Calculations with LDA in SIESTA were carried out for 14 point defects in crystals that contain zinc. The table gives the resulting gap between filled and empty levels, defect formation energy and maximum shift of a host atom.

| crystal | crystal structure | defect | gap between filled and empty levels (eV) | defect formation energy (eV) | max. shift of a host atom (Å) |
|---|---|---|---|---|---|
| LiZnPS4 | I-4 | Li interstitial, cell of 36 atoms | 0.00 | -0.6 | 0.16 |
| ZnBeSe2 | P3m1 | Be-on-Zn antisite, cell of 36 atoms | 2.49 | -0.5 | 0.18 |
| Mg2ZnCdO4 | P3m1 | Zn interstitial, cell of 33 atoms | 0.54 | 1.7 | 1.20 |
| Zn3GeO4 | R3m | Zn vacancy (3-fold site), cell of 31 atoms | 0.79 | 1.7 | 1.79 |
| ZnCd3Se4 | P-43m | Zn interstitial, cell of 33 atoms | 0.78 | 2.0 | 0.19 |
| MgZnCdTe3 | P3m1 | Cd vacancy, cell of 23 atoms | 0.00 | 2.3 | 0.34 |
| ZnS | zinc blende | H interstitial, cell of 33 atoms | 0.10 | 2.3 | 0.62 |
| Zn4SiGeO8 | I-4 | Zn interstitial, cell of 29 atoms | 1.42 | 2.5 | 2.25 |
| MgZnF4 | Cmmm | H interstitial, −2% biaxial strain in the (001) plane, cell of 25 atoms | 1.11 | 2.5 | 0.28 |
| CdZnS2 | R3m | Zn vacancy, cell of 27 atoms | 0.00 | 4.0 | 0.30 |
| ZnSe | wurtzite | Se vacancy, +2% biaxial strain in the (0001) plane, cell of 35 atoms | 1.55 | 4.3 | 0.91 |
| Zn4SeS3 | P3m1 | S vacancy (site 2 of 3), cell of 31 atoms | 1.18 | 4.6 | 0.66 |
| MgZn2O3 | Cmc2_1 | O vacancy (site 3 of 3), cell of 23 atoms | 2.02 | 4.7 | 0.25 |
| MgZnO2 | Cm | Mg vacancy (site 1 of 3), cell of 23 atoms | 0.00 | 8.9 | 0.62 |

Within this set, the defect formation energy shows no evident dependence on the maximum shift of a host atom. Averaged over the 5 crystals that contain oxygen, the maximum shift of a host atom is 1.22 Å. For the others the average is 0.40 Å. All defects are taken as neutral. Their energies are given for exchange of atoms with the pure elements.